## Lattice parameter c and Fermi velocity for a set of crystals of the NiAs type

The table below lists the lattice parameter c and Fermi velocity of 9 crystals of the NiAs type, all calculated with PW91 in VASP 6.6.1.

| crystal | c (Å) | mean Fermi velocity (×10⁵ m/s) |
|---|---|---|
| NbPt | 5.39 | 3.345 |
| NbRh | 5.42 | 4.051 |
| AuSn | 5.66 | 11.425 |
| MoN | 5.69 | 6.718 |
| SiGe | 5.85 | 11.126 |
| WP | 6.47 | 6.551 |
| GaAs | 6.48 | 8.488 |
| ScSe | 6.67 | 3.599 |
| ScTe | 6.96 | 3.286 |

The lattice parameter c spans from 5.39 Å for NbPt up to 6.96 Å for ScTe. There is no obvious connection between the lattice parameter c and the Fermi velocity across these crystals. AuSn and MoN have nearly the same lattice parameter c (5.66 Å and 5.69 Å), yet their Fermi velocity differs clearly, at 11.425 ×10⁵ m/s and 6.718 ×10⁵ m/s.